### Computed mean nearest-neighbour distance and surface energy of films with (110) faces

The table lists mean nearest-neighbour distance and surface energy for 20 films with (110) faces, calculated at the PET-OMAD-S level with UPET 0.3.1.

```
crystal         crystal structure    film  mean nearest-neighbour distance (Å)  surface energy (J/m²)
Rb3I2Br(110)               P4/mmm   9.1 Å                                 3.58                  0.130
Pb3SeS2(110)               I4/mmm   6.0 Å                                 2.71                  0.170
KCl(110)                CsCl type  10.6 Å                                 3.20                  0.205
NaBi(110)                  P4/mmm   9.7 Å                                 3.25                  0.281
LiCuO(110)                 I4/mmm   6.0 Å                                 1.86                  0.423
LuNbO4(110)              I4_1/amd   5.0 Å                                 1.90                  0.455
ZnS(110)              zinc blende  11.4 Å                                 2.28                  0.508
Mg4CdAg5(110)              P4/mmm   7.1 Å                                 2.80                  0.871
LaAs(110)               rock salt  15.3 Å                                 2.99                  0.898
LaIr2As2(110)              P4/nmm   4.3 Å                                 2.50                  0.954
Ti2NbN3(110)               I4/mmm   8.6 Å                                 2.07                  1.104
TiAl2Ag(110)               P4/mmm  10.2 Å                                 2.76                  1.521
AuPt(110)                  P4/mmm   6.0 Å                                 2.76                  1.650
TaNbC2(110)                P4/mmm   4.5 Å                                 2.12                  1.706
TiAl(110)                  P4/mmm  10.0 Å                                 2.77                  1.791
WMoSi2Ge2(110)               P4mm   9.3 Å                                 2.56                  1.910
Nb(110)                       bcc  13.8 Å                                 2.78                  2.117
PtRh(110)                  P4/mmm   7.7 Å                                 2.66                  2.390
TiRu(110)               CsCl type   8.7 Å                                 2.57                  2.617
TaWMo(110)                   I4mm   6.7 Å                                 2.66                  3.145
```

No clear trend links the surface energy to the mean nearest-neighbour distance for these crystals. The surface energy is highest for TaWMo(110), at 3.145 J/m², and lowest for Rb3I2Br(110), at 0.130 J/m².